Below are 10 crystals that contain nickel. For each one the table gives the longitudinal speed of sound, minimum optical phonon frequency and Debye temperature, as calculated with SevenNet-0 in SevenNet 0.13.0.

| crystal | structure | longitudinal speed of sound (km/s) | min. optical phonon at Γ (cm⁻¹) | elastic Debye temperature (K) |
|---|---|---|---|---|
| NiSb2O6 | P-31m | 5.7 | 99.97 | 442.19 |
| Ni3Si2Ge | Pm | 5.7 | 91.50 | 319.60 |
| Ni3Cu | Cu3Au type | 5.4 | 176.18 | 396.94 |
| MnFe2NiPt2 | P4/mmm | 5.3 | 54.66 | 320.80 |
| FeCo3Ni4 | P2/m | 5.3 | 125.15 | 385.94 |
| MnFeCo2Ni4 | Pmm2 | 5.3 | 115.23 | 382.24 |
| MnCoNi5Pt | Pmmm | 5.0 | 85.98 | 343.11 |
| Fe2NiPt | P3m1 | 4.9 | 59.79 | 279.06 |
| Fe3Ni2 | C2/m | 4.9 | 83.06 | 364.06 |
| Ni3PdGe4 | Pm | 4.5 | 64.27 | 253.62 |

At the top end of the Debye temperature range sits NiSb2O6 with 442.19 K, and at the bottom end sits Ni3PdGe4 with 253.62 K. There is a general tendency for the minimum optical phonon frequency to be higher in crystals whose Debye temperature is higher. Counterexample: NiSb2O6, Debye temperature 442.19 K, minimum optical phonon frequency 99.97 cm⁻¹, against FeCo3Ni4, Debye temperature 385.94 K, minimum optical phonon frequency 125.15 cm⁻¹. The Debye temperature is higher for NiSb2O6, the minimum optical phonon frequency lower. Of the crystals listed, 3 contain platinum. Their mean Debye temperature is 314.32 K, while the others have a mean of 363.51 K.